### Calculated refractive index, static permittivity, elastic constant C11 and birefringence for crystals of three elements

The table lists refractive index, static permittivity, elastic constant C11 and birefringence for 13 crystals of three elements, calculated with PBEsol in VASP.

```
crystal,structure,long-wavelength refractive index,static relative permittivity,C11 (GPa),"birefringence, extraordinary less ordinary index"
BNO4,I-4,1.820,6.35,245.1,0.0038
Cs3NbO8,I-42m,1.743,9.62,65.0,-0.0009
LiYO2,P6_3/mmc,1.864,19.96,190.9,-0.2358
Mg3HgSe4,P-43m,2.476,9.84,59.5,0.0000
Cs2PdCl6,Fm-3m,1.873,5.84,18.9,0.0000
BaSnO3,cubic perovskite,2.239,22.33,283.8,0.0000
SrCa2S3,P-3m1,2.260,11.68,106.8,0.0040
YAlO3,R3m,1.964,12.49,256.5,-0.0666
YBiO3,P-3m1,2.474,48.25,213.2,-0.0741
LiAsF6,R-3,1.435,5.45,35.1,0.0021
HfGeO4,I4_1/a,2.168,17.61,434.9,-0.0647
YVO4,I4_1/amd,2.078,11.54,248.1,0.2099
CdCN2,I-42d,1.865,6.99,50.6,0.4135
```

On the whole, the elastic constant C11 is higher where the static permittivity is higher. LiYO2 is an exception: its static permittivity is higher than that of YVO4 (19.96 against 11.54), yet its elastic constant C11 is lower (190.9 GPa against 248.1 GPa). Mg3HgSe4 and BNO4 also depart from the tendency: the static permittivity of Mg3HgSe4 is higher (9.84 against 6.35), but its elastic constant C11 is lower (59.5 GPa against 245.1 GPa). Mean elastic constant C11: 242.2 GPa for the 8 crystals that contain oxygen, 54.2 GPa for the rest.